The table below lists elastic constant C44 and Young's modulus for 10 crystals of space group R-3m, all calculated with SevenNet-0 in SevenNet.

```
crystal	C44 (GPa)	Young's modulus (GPa)
KBiTe2	12.8	28.7
NaBiTe2	13.9	33.8
LiBiTe2	16.8	41.3
DyScTe2	42.1	56.9
Fe2NiRu	12.9	117.7
AlAgO2	15.1	137.8
Hf2AlN	48.1	138.0
Al2Co5	63.0	151.0
ScZn2Al3O8	69.0	211.1
Zr2Hf3N5	121.1	256.0
```

If you compare crystals two at a time, the one with the higher elastic constant C44 mostly also has the higher Young's modulus. The tendency does not hold for LiBiTe2 compared with Fe2NiRu. Although the elastic constant C44 of LiBiTe2 is higher, at 16.8 GPa against 12.9 GPa, its Young's modulus of 41.3 GPa is lower than the 117.7 GPa of Fe2NiRu. For the elastic constant C44, the extremes are Zr2Hf3N5 (121.1 GPa) and KBiTe2 (12.8 GPa). Among the crystals that contain bismuth, 3 in number, the mean elastic constant C44 is 14.5 GPa. For the other crystals it is 53.0 GPa. In the series LiBiTe2 16.8 GPa, NaBiTe2 13.9 GPa, KBiTe2 12.8 GPa, only one element changes, moving down its group, and the elastic constant C44 falls at every step.